**Band gaps of crystals that contain iodine**

For this table we took 6 crystals that contain iodine and ran r2SCANh calculations in VASP 6.6.1 to get their band gaps. The geometries came from an earlier relaxation with r2SCAN. The mean atomic mass was simply worked out from each formula and was not part of the calculated results.

```
crystal  structure  mean atomic mass (u)  band gap (eV)
Cu2HgI4      P-42m                119.33          1.237
Ag2HgI4      P-42m                131.99          2.017
CsNiI3    P6_3/mmc                114.46          2.389
Na2HgI4      P-42m                107.74          2.918
CsMnI3    P6_3/mmc                113.71          3.832
CsMgI3    P6_3/mmc                107.58          4.306
```

- On the whole, band gap and mean atomic mass pulled in opposite directions here. Where the band gap was larger, the mean atomic mass was mostly lower.
- An exception we marked was Ag2HgI4. Its band gap of 2.017 eV was larger than the 1.237 eV of Cu2HgI4, but its mean atomic mass of 131.99 u came out higher than the 119.33 u of Cu2HgI4.
- The largest band gap in the table belonged to CsMgI3 (4.306 eV), and the smallest band gap belonged to Cu2HgI4 (1.237 eV).
- The 3 crystals that contain mercury had a mean band gap of 2.057 eV, compared with 3.509 eV for the others.